**Crystals of space group P-6 compared by elastic constant C44 and formation energy**

The table lists the elastic constant C44 and formation energy of 10 crystals of space group P-6, calculated with SevenNet-0 in SevenNet.

```
crystal,C44 (GPa),formation energy (eV/atom)
Ta5NbC6,95.35,-0.2016
TaNbC2,95.24,-0.1592
Hf2Co12P7,68.16,-0.8137
Ti3V3Si2Ge,63.45,-0.6423
Ta3Co3SiGe2,60.13,-0.4677
Ta2Co12P7,57.72,-0.6695
Hf2Ru2AsP,40.16,-0.9770
LaSmCl6,25.43,-2.4430
Ba2CuSe3,6.92,-1.1785
NaY3TeSeS3,3.64,-1.3845
```

The formation energy peaks at −0.1592 eV/atom for TaNbC2 and bottoms out at −2.4430 eV/atom for LaSmCl6. A higher formation energy tends to go with a higher elastic constant C44.

Ta3Co3SiGe2 breaks the pattern relative to Hf2Co12P7. Its formation energy is higher (−0.4677 eV/atom against −0.8137 eV/atom), and still its elastic constant C44 is lower (60.13 GPa against 68.16 GPa). The 4 crystals that contain tantalum have a mean formation energy of −0.3745 eV/atom, the others one of −1.2398 eV/atom.